Comparing band gaps in crystals of space group P-3m1 that contain sulfur

The table below collects the band gaps for 7 crystals of space group P-3m1 that contain sulfur, computed with PBEsol in Elk 10.4.9. Before any of these calculations, the crystal structures had been relaxed with r2SCAN, which is another method. One column doesn't come from the calculations at all. The mean atomic mass follows directly from each formula.

| crystal | band gap (eV) | mean atomic mass (u) |
|---|---|---|
| NaCu4S4 | 0.00 | 45 |
| La2S3 | 2.17 | 75 |
| La2SO2 | 2.93 | 68 |
| GaAuS2 | 0.00 | 83 |
| SrCa2S3 | 2.26 | 44 |
| In2S3 | 0.73 | 65 |
| Y2S3 | 1.66 | 55 |

Sorting these crystals by band gap tells us nothing clear about their mean atomic mass. Here the method is PBEsol, and its band gaps are usually smaller than measured ones.